### Density and mean nearest-neighbour distance of crystals that contain niobium

Using VASP 6.6.1 at the SCAN level, the density and mean nearest-neighbour distance were computed for 15 crystals that contain niobium, and the table below reports them. The mean atomic mass listed here is derived from the formula, not computed by the workflow.

```json
[
  {"crystal": "NbAlO4", "structure": "P-4m2", "density (g/cm³)": 5.209, "mean nearest-neighbour distance (Å)": 1.8931, "mean atomic mass (u)": 31},
  {"crystal": "SrNbAsO6", "structure": "P312", "density (g/cm³)": 4.753, "mean nearest-neighbour distance (Å)": 1.9419, "mean atomic mass (u)": 39},
  {"crystal": "KLiTaNbO6", "structure": "R3", "density (g/cm³)": 5.544, "mean nearest-neighbour distance (Å)": 1.9965, "mean atomic mass (u)": 42},
  {"crystal": "Ta4NbCr3C4", "structure": "Pm", "density (g/cm³)": 11.575, "mean nearest-neighbour distance (Å)": 2.0535, "mean atomic mass (u)": 85},
  {"crystal": "Ta4NbVN6", "structure": "P3", "density (g/cm³)": 12.008, "mean nearest-neighbour distance (Å)": 2.0641, "mean atomic mass (u)": 79},
  {"crystal": "Nb2Pb4O9", "structure": "P-3m1", "density (g/cm³)": 8.101, "mean nearest-neighbour distance (Å)": 2.1130, "mean atomic mass (u)": 77},
  {"crystal": "LaNbO4", "structure": "P-4m2", "density (g/cm³)": 6.529, "mean nearest-neighbour distance (Å)": 2.1481, "mean atomic mass (u)": 49},
  {"crystal": "HfTiNbN3", "structure": "P3m1", "density (g/cm³)": 9.407, "mean nearest-neighbour distance (Å)": 2.1693, "mean atomic mass (u)": 60},
  {"crystal": "Nb3CN2", "structure": "Pmmn", "density (g/cm³)": 7.915, "mean nearest-neighbour distance (Å)": 2.2014, "mean atomic mass (u)": 53},
  {"crystal": "Zr3Hf2NbN6", "structure": "P3m1", "density (g/cm³)": 9.680, "mean nearest-neighbour distance (Å)": 2.2467, "mean atomic mass (u)": 67},
  {"crystal": "NbS", "structure": "NiAs type", "density (g/cm³)": 6.599, "mean nearest-neighbour distance (Å)": 2.5317, "mean atomic mass (u)": 62},
  {"crystal": "Ta3NbAs3P", "structure": "C2", "density (g/cm³)": 11.090, "mean nearest-neighbour distance (Å)": 2.5600, "mean atomic mass (u)": 111},
  {"crystal": "TaNbGe", "structure": "P3m1", "density (g/cm³)": 10.746, "mean nearest-neighbour distance (Å)": 2.6041, "mean atomic mass (u)": 115},
  {"crystal": "Nb3Ir", "structure": "Pm-3n", "density (g/cm³)": 11.658, "mean nearest-neighbour distance (Å)": 2.6351, "mean atomic mass (u)": 118},
  {"crystal": "NbRu", "structure": "CsCl type", "density (g/cm³)": 10.249, "mean nearest-neighbour distance (Å)": 2.7330, "mean atomic mass (u)": 97}
]
```

Among all entries, NbRu shows the largest mean nearest-neighbour distance and NbAlO4 the smallest mean nearest-neighbour distance, with values of 2.7330 Å and 1.8931 Å respectively. For most pairs of crystals in the table, the one whose mean atomic mass is higher also has the larger mean nearest-neighbour distance. The tendency does not hold for Ta4NbCr3C4 and Nb3CN2. Here the crystal with the higher mean atomic mass is Ta4NbCr3C4 (85 u against 53 u), but the mean nearest-neighbour distance of Ta4NbCr3C4 (2.0535 Å) is smaller than that of Nb3CN2 (2.2014 Å).